Calculated minimum direct gaps of crystals that contain silver

Here we look at 9 crystals that contain silver. Their minimum direct gaps, given in the table, come from calculations with PBEsol carried out in ABINIT. The calculations were done on structures relaxed beforehand with a separate method, PBE. The mean atomic mass is fixed by the formula, so it is not among the calculated results.

| crystal | structure | minimum direct gap (eV) | mean atomic mass (u) |
|---|---|---|---|
| TaAg2SbO6 | R-3 | 1.606 | 61 |
| LiAgCl2 | Pmn2_1 | 2.246 | 46 |
| RbAgBr2 | P-3m1 | 2.114 | 88 |
| LiAgF2 | Pmn2_1 | 1.547 | 38 |
| BaZrAg2Te4 | Cmm2 | 1.517 | 119 |
| RbAgI2 | P-3m1 | 2.105 | 112 |
| Ag4SiCO6 | C2 | 0.789 | 47 |
| InAgBr2 | P-3m1 | 1.593 | 96 |
| Li7Ag2N3 | R-3m | 1.123 | 26 |

In this set of crystals, knowing the mean atomic mass tells us little about the minimum direct gap.